We calculate the mean nearest-neighbour distance, formation energy and minimum direct gap of 17 crystals that contain selenium with r2SCAN+rVV10, running the unnamed code, and collect the results in this table. The mean atomic mass does not come from the calculations. It follows directly from the formula.

| crystal | structure | mean nearest-neighbour distance (Å) | formation energy (eV/atom) | minimum direct gap (eV) | mean atomic mass (u) |
|---|---|---|---|---|---|
| Bi5SbTe7Se2 | P3m1 | 3.0455 | -0.28 | 0.214 | 147.85 |
| SnPb2Se3 | P-3m1 | 3.0335 | -0.59 | 0.169 | 128.34 |
| HgSnPb4Se6 | P-3m1 | 2.9990 | -0.54 | 0.416 | 135.16 |
| CsNaSe | P4/nmm | 2.9941 | -0.99 | 2.018 | 78.29 |
| Pb7SeS6 | C2/m | 2.9708 | -0.73 | 0.580 | 122.98 |
| PbSe | Cmcm | 2.8085 | -0.64 | 1.175 | 143.09 |
| GeSn2Se2S | P3m1 | 2.7476 | -0.36 | 0.302 | 83.34 |
| ZrSnSe4 | P-3m1 | 2.7019 | -1.01 | 1.269 | 87.64 |
| Cd2TeSe | P3m1 | 2.6892 | -0.60 | 0.643 | 107.85 |
| Zr2Hf3Se10 | P-3m1 | 2.6780 | -1.56 | 1.374 | 100.51 |
| PtSnSe4 | P-3m1 | 2.6112 | -0.44 | 1.208 | 104.95 |
| LaBiSe2O | P4/nmm | 2.5970 | -1.94 | 0.997 | 104.37 |
| ZnPbSe2 | P3m1 | 2.5630 | -0.56 | 1.639 | 107.63 |
| LiInSe2 | Pna2_1 | 2.5443 | -1.03 | 2.168 | 69.93 |
| Zn2TeSe | P3m1 | 2.4937 | -0.64 | 0.998 | 84.33 |
| MgAl2Se4 | R-3m | 2.3922 | -1.13 | 1.744 | 56.31 |
| Zn4CdSe2S3 | R3m | 2.3633 | -0.89 | 1.823 | 62.81 |

As a rule, though not without exceptions, the mean atomic mass is higher where the mean nearest-neighbour distance is larger. CsNaSe breaks the pattern relative to ZnPbSe2. Its mean nearest-neighbour distance is larger (2.9941 Å against 2.5630 Å), while its mean atomic mass is lower (78.29 u against 107.63 u). ZnPbSe2 and LiInSe2 match closely in mean nearest-neighbour distance (2.5630 Å against 2.5443 Å) and still differ clearly in mean atomic mass (107.63 u against 69.93 u). Zn4CdSe2S3 shows the smallest mean nearest-neighbour distance (2.3633 Å), while Bi5SbTe7Se2 shows the largest (3.0455 Å).